**Crystals of space group Imm2: mean nearest-neighbour distance, static permittivity, minimum optical phonon frequency and bulk modulus**

This entry collects the mean nearest-neighbour distance, static permittivity, minimum optical phonon frequency and bulk modulus of 10 crystals of space group Imm2. The values are results of PBEsol calculations performed with VASP.

| crystal | mean nearest-neighbour distance (Å) | static relative permittivity | min. optical phonon at Γ (cm⁻¹) | bulk modulus (GPa) |
|---|---|---|---|---|
| Al2Ga2InP5 | 2.38 | 12.1 | 63 | 82 |
| Zn3SeS2 | 2.34 | 9.5 | 77 | 74 |
| Al2GaAs3 | 2.46 | 12.8 | 80 | 71 |
| Al2BSbAs2 | 2.25 | 12.6 | 91 | 80 |
| Al2Se2S | 2.29 | 8.7 | 85 | 31 |
| MgZn2Se3 | 2.46 | 9.2 | 63 | 58 |
| CsRbO2 | 2.18 | 7.0 | 81 | 27 |
| GaB2N3 | 1.62 | 9.2 | 278 | 300 |
| Al4GaAs5 | 2.46 | 12.3 | 68 | 72 |
| MgCd2S3 | 2.47 | 8.5 | 54 | 60 |

The values of minimum optical phonon frequency lie between 54 cm⁻¹, found for MgCd2S3, and 278 cm⁻¹, found for GaB2N3. A tendency is apparent: the mean nearest-neighbour distance is mostly smaller in those crystals where the minimum optical phonon frequency is higher. An exception is found in Al2GaAs3 and Al2Ga2InP5. The minimum optical phonon frequency of Al2GaAs3 is higher (80 cm⁻¹ against 63 cm⁻¹), but its mean nearest-neighbour distance, at 2.46 Å, is larger than that of Al2Ga2InP5, at 2.38 Å.